For 6 crystals of space group P4/mmm, we calculated the maximum atomic spin moments using PBE as implemented in FLEUR, and the results are collected here. The geometries used here come from earlier relaxations with PBEsol. The mean atomic mass is set by the formula, not by the calculations.

\begin{tabular}{lrr}
\hline
crystal & mean atomic mass (u) & max. spin moment of an atom (μB) \\
\hline
MnFe3Co2 & 57 & 2.756 \\
Fe3Co2Ni & 57 & 2.758 \\
MnCoNi5Pd & 64 & 3.450 \\
Fe3Co2Pd & 65 & 2.840 \\
Co9Ni2Pt & 70 & 1.745 \\
Fe3Co2Pt & 80 & 2.802 \\
\hline
\end{tabular}

Here the maximum atomic spin moment and the mean atomic mass appear largely unrelated. At the two ends of the maximum atomic spin moment range sit MnCoNi5Pd, with 3.450 μB, and Co9Ni2Pt, with 1.745 μB. For Fe3Co2Pd and Fe3Co2Pt, the maximum atomic spin moment is almost the same (2.840 μB and 2.802 μB), while the mean atomic mass differs markedly (65 u and 80 u).